Each of the 10 films with (110) faces in the table was calculated with PBE in VASP 6.6.1, and the columns give the mean nearest-neighbour distance, ionisation energy and surface energy that came out.

| crystal | crystal structure | film | mean nearest-neighbour distance (Å) | ionisation energy (eV) | surface energy (J/m²) |
|---|---|---|---|---|---|
| LiBO2(110) | I-42d | 4.5 Å | 1.52 | 6.148 | 0.68 |
| NbNO(110) | I4_1md | 4.2 Å | 1.88 | 5.550 | 1.49 |
| AgIO4(110) | I-42m | 7.4 Å | 1.89 | 6.734 | 0.06 |
| Mg3ZnO4(110) | P4/mmm | 4.3 Å | 2.12 | 4.929 | 0.80 |
| Sc3In2N5(110) | I4/mmm | 9.2 Å | 2.22 | 4.162 | 0.91 |
| ZrSeS(110) | Imma | 8.0 Å | 2.54 | 5.623 | 0.42 |
| InAgSe2(110) | I-42d | 6.6 Å | 2.58 | 5.653 | 0.26 |
| InSb(110) | zinc blende | 7.0 Å | 2.87 | 4.595 | 0.38 |
| PbS(110) | rock salt | 10.6 Å | 2.87 | 4.341 | 0.46 |
| BaTe(110) | rock salt | 17.5 Å | 3.47 | 3.936 | 0.50 |

A lower ionisation energy is usually found in the crystals with a larger mean nearest-neighbour distance, although not in every case. Compare InAgSe2(110) with Mg3ZnO4(110). Although InAgSe2(110) has a larger mean nearest-neighbour distance (2.58 Å versus 2.12 Å), its ionisation energy is higher (5.653 eV versus 4.929 eV). The highest ionisation energy belongs to AgIO4(110) (6.734 eV), the lowest ionisation energy to BaTe(110) (3.936 eV). NbNO(110) and AgIO4(110) have almost the same mean nearest-neighbour distance, 1.88 Å and 1.89 Å, but their ionisation energy differs clearly, 5.550 eV against 6.734 eV.